For 13 crystals that contain oxygen we have calculated the band gap and mean nearest-neighbour distance with LDA+U, and the runs were done in SIESTA 5.4.2. The results are tabulated below. The mean atomic mass is not a calculated result. It follows directly from the formula.

| crystal | structure | band gap (eV) | mean atomic mass (u) | mean nearest-neighbour distance (Å) |
|---|---|---|---|---|
| Sr4TiSnO8 | C2/m | 3.6 | 46.1 | 2.095 |
| RbNaTiO3 | C2/c | 3.9 | 34.1 | 2.075 |
| Rb2NaTi2AgO6 | C2 | 2.6 | 41.1 | 2.070 |
| Hf2TiPb3O9 | Pm | 2.4 | 78.0 | 2.070 |
| MgSnO3 | R-3 | 2.6 | 38.2 | 2.043 |
| ZrTi3O8 | Immm | 2.2 | 30.2 | 1.961 |
| MgCo2O3 | P3m1 | 0.8 | 31.7 | 1.953 |
| NbBiO4 | I4_1/amd | 2.6 | 61.0 | 1.932 |
| TiO2 | C2/m | 3.1 | 26.6 | 1.864 |
| TiSiO4 | Pmmm | 1.4 | 23.3 | 1.830 |
| SiO2 | Pbcn | 6.0 | 20.0 | 1.754 |
| TiGeO4 | P-3m1 | 2.8 | 30.7 | 1.753 |
| TiGeO4 | P6_3mc | 4.3 | 30.7 | 1.747 |

The largest mean nearest-neighbour distance in the table belongs to Sr4TiSnO8 (2.095 Å), and the smallest to TiGeO4 (P6_3mc) (1.747 Å). By and large, the mean atomic mass rises with the mean nearest-neighbour distance. Crystals whose mean nearest-neighbour distance is larger tend to have a mean atomic mass that is higher. It does not hold for RbNaTiO3 against NbBiO4: mean nearest-neighbour distance 2.075 Å against 1.932 Å, but mean atomic mass 34.1 u against 61.0 u, so the mean atomic mass of RbNaTiO3 is lower. Mean nearest-neighbour distance hardly separates RbNaTiO3 from Hf2TiPb3O9 (2.075 Å and 2.070 Å), whereas mean atomic mass does so clearly (34.1 u and 78.0 u).